For 7 point defects in crystals that contain bismuth, the maximum gap near the Fermi level and maximum atomic spin moment were calculated with PBEsol in VASP and collected in the table below. Before these calculations, all structures were relaxed with PBE.

```json
[
  {"crystal": "RbBiF6", "crystal structure": "R-3", "defect": "F interstitial, +2% biaxial strain in the (0001) plane, cell of 25 atoms", "max. gap near the Fermi level (eV)": 5.062, "max. spin moment of an atom (μB)": 0.45},
  {"crystal": "BiFeO3", "crystal structure": "R3c", "defect": "Fe-on-Bi antisite, cell of 30 atoms", "max. gap near the Fermi level (eV)": 0.603, "max. spin moment of an atom (μB)": 3.87},
  {"crystal": "Li2NbBiO6", "crystal structure": "R-3", "defect": "Sn-doped, cell of 40 atoms", "max. gap near the Fermi level (eV)": 1.090, "max. spin moment of an atom (μB)": 0.08},
  {"crystal": "TaNb2BiO10", "crystal structure": "Amm2", "defect": "Hf-doped, cell of 28 atoms", "max. gap near the Fermi level (eV)": 1.091, "max. spin moment of an atom (μB)": 0.17},
  {"crystal": "Cs2BiSbO4", "crystal structure": "C2", "defect": "12.5% N", "max. gap near the Fermi level (eV)": 1.647, "max. spin moment of an atom (μB)": 0.27},
  {"crystal": "Ba2BiSbCl2O4", "crystal structure": "Amm2", "defect": "Cl vacancy (21-fold site), cell of 29 atoms", "max. gap near the Fermi level (eV)": 2.287, "max. spin moment of an atom (μB)": 0.04},
  {"crystal": "BiPO5", "crystal structure": "Cc", "defect": "Ge-doped, cell of 42 atoms", "max. gap near the Fermi level (eV)": 1.675, "max. spin moment of an atom (μB)": 0.17}
]
```

The table showed no evident trend linking the maximum atomic spin moment to the maximum gap near the Fermi level.